**Crystals of space group P4/mmm: bulk modulus and elastic constant C44**

The table lists the bulk modulus and elastic constant C44 of 13 crystals of space group P4/mmm, as calculated with MACE-MPA-0+D3(BJ) in MACE. The mean atomic mass is not a calculated result but follows from the formula.

```
crystal,bulk modulus (GPa),C44 (GPa),mean atomic mass (u)
SrCaPCl,46.91,22,48.53
Sr2HfTiO6,174.63,94,49.76
Ti2SnPbO6,193.10,92,51.76
BaSrZrSnO6,148.07,75,53.09
Ba2ZrSnO6,144.22,80,58.06
Ba2ZrPbO6,131.65,62,66.91
BaSrSO,54.56,23,68.25
BaSrSeO,48.22,21,79.98
CsRbPb2Cl6,23.28,5,84.55
BaSrTeO,41.06,18,92.14
CsBaBr2Cl,16.01,2,93.10
CsPbBr2Cl,22.08,6,107.07
CsRbPb2Br6,21.37,4,111.22
```

The elastic constant C44 mostly increases along with the bulk modulus. Ti2SnPbO6 does not follow this tendency. Compared with Sr2HfTiO6, it has the higher bulk modulus (193.10 GPa against 174.63 GPa), but the lower elastic constant C44 (92 GPa against 94 GPa). Among the crystals listed, the bulk modulus is highest for Ti2SnPbO6 at 193.10 GPa and lowest for CsBaBr2Cl at 16.01 GPa. Replacing one element by the next in its group gives the series BaSrSO 54.56 GPa, BaSrSeO 48.22 GPa, BaSrTeO 41.06 GPa. The bulk modulus decreases throughout. The 3 crystals that contain tin have a mean bulk modulus of 161.80 GPa, the others one of 57.98 GPa. Calculations of this kind do not establish that every crystal listed can be synthesised, and some are known only as hypothetical structures.